We ran PBE calculations in GPAW for 6 crystals that contain gallium. The table shows the resulting shear modulus and density.

| crystal | structure | shear modulus (GPa) | density (g/cm³) |
|---|---|---|---|
| GaB2P3 | P3m1 | 83.5 | 3.5 |
| Ga2BP3 | P3m1 | 58.8 | 3.7 |
| AlGaAu | half-Heusler | 26.2 | 8.5 |
| GaSb | wurtzite | 28.2 | 5.3 |
| ScGaN2 | P3m1 | 58.4 | 4.4 |
| Cs2NaGaF6 | Fm-3m | 15.9 | 4.5 |

The density is highest for AlGaAu (8.5 g/cm³) and lowest for GaB2P3 (3.5 g/cm³). Compare the shear modulus and density columns. Mostly, where the shear modulus is higher, the density is lower. The trend is not strict. For AlGaAu the shear modulus is 26.2 GPa, for Cs2NaGaF6 it is 15.9 GPa. So AlGaAu has the higher shear modulus. But the density of AlGaAu (8.5 g/cm³) is higher than that of Cs2NaGaF6 (4.5 g/cm³).